## Results for barium vacancies: maximum shift of a host atom and defect formation energy

The table lists maximum shift of a host atom and defect formation energy for 7 barium vacancies. We compute all values with PBEsol in the unnamed plane-wave code.

```
crystal,crystal structure,defect,max. shift of a host atom (Å),defect formation energy (eV)
Ba3MgTaNbO9,P3m1,"Ba vacancy (site 2 of 3), cell of 29 atoms",0.10,9.16
Ba3ZrSn2O9,P-3m1,"Ba vacancy (site 2 of 2), cell of 44 atoms",0.15,8.98
Ba2ZrTiO6,Fm-3m,"Ba vacancy, cell of 39 atoms",0.08,8.89
BaZrS3,Pnma,"Ba vacancy, cell of 39 atoms",0.11,7.01
Ba2TiNbO6,P4/mmm,"Ba vacancy, cell of 29 atoms",0.14,4.08
BaZnSnSb2,Cmc2_1,"Ba vacancy, cell of 29 atoms",0.18,2.91
BaZnGaPt,R3m,"Ba vacancy, cell of 31 atoms",0.65,2.32
```

The table shows the defect formation energy mostly running against the maximum shift of a host atom: larger maximum shift of a host atom, lower defect formation energy. Compare the Ba vacancy in Ba3ZrSn2O9 with the Ba vacancy in BaZrS3: the maximum shift of a host atom of the Ba vacancy in Ba3ZrSn2O9 is larger (0.15 Å against 0.11 Å), and still its defect formation energy is higher, at 8.98 eV against 7.01 eV. The Ba vacancy in BaZnGaPt has the largest maximum shift of a host atom in the table, at 0.65 Å, and the Ba vacancy in Ba2ZrTiO6 the smallest, at 0.08 Å.